### Computed band gap and formation energy for crystals of space group C2

For 8 crystals of space group C2, the following table gives the band gap and formation energy as calculated with PBE+D3(BJ) in VASP 6.6.1. The mean atomic mass is included for reference and follows from the formula alone.

| crystal | band gap (eV) | mean atomic mass (u) | formation energy (eV/atom) |
|---|---|---|---|
| TaNbCl8 | 1.01 | 55.75 | -1.40 |
| GaB5Sb3N3 | 0.42 | 44.26 | 0.20 |
| AlB5As3N3 | 0.94 | 28.98 | -0.15 |
| TiBr2Cl2 | 1.75 | 55.71 | -1.52 |
| InB5Sb3N3 | 0.44 | 48.01 | 0.23 |
| Si3GeC2O4 | 2.37 | 24.49 | -1.38 |
| AlB5Sb3N3 | 0.47 | 40.69 | 0.18 |
| SiSnPb2Cl12 | 2.43 | 61.66 | -1.13 |

On the whole, crystals with a larger band gap have a lower formation energy, though not every pair follows this. SiSnPb2Cl12 goes against this: its band gap is larger than that of TaNbCl8 (2.43 eV against 1.01 eV), yet its formation energy is higher (-1.13 eV/atom against -1.40 eV/atom). On average, the formation energy is 0.12 eV/atom for the 4 crystals that contain boron and -1.36 eV/atom for the rest.